# Results for crystals of space group Fm-3m: Fermi velocities

Here we summarize LDA calculations in FLEUR of the Fermi velocities for 9 crystals of space group Fm-3m. We took the structures as relaxed with PBEsol and did not relax them again. The mean atomic mass is not a result of the calculations. It follows directly from the formula.

```json
[
  {"crystal": "EuAg3", "mean atomic mass (u)": 118.9, "mean Fermi velocity (×10⁵ m/s)": 3.100},
  {"crystal": "EuAu3", "mean atomic mass (u)": 185.7, "mean Fermi velocity (×10⁵ m/s)": 2.732},
  {"crystal": "Li3Ag", "mean atomic mass (u)": 32.2, "mean Fermi velocity (×10⁵ m/s)": 7.321},
  {"crystal": "Ga3Au", "mean atomic mass (u)": 101.5, "mean Fermi velocity (×10⁵ m/s)": 11.163},
  {"crystal": "AlCu3", "mean atomic mass (u)": 54.4, "mean Fermi velocity (×10⁵ m/s)": 11.786},
  {"crystal": "AlCo3", "mean atomic mass (u)": 50.9, "mean Fermi velocity (×10⁵ m/s)": 1.752},
  {"crystal": "AlFe3", "mean atomic mass (u)": 48.6, "mean Fermi velocity (×10⁵ m/s)": 1.817},
  {"crystal": "AlAg3", "mean atomic mass (u)": 87.6, "mean Fermi velocity (×10⁵ m/s)": 13.387},
  {"crystal": "YSn3", "mean atomic mass (u)": 111.3, "mean Fermi velocity (×10⁵ m/s)": 6.079}
]
```

The Fermi velocity is highest for AlAg3, with 13.387 ×10⁵ m/s, and lowest for AlCo3, with 1.752 ×10⁵ m/s. Sorting the crystals by mean atomic mass does not put them in any recognizable order of Fermi velocity.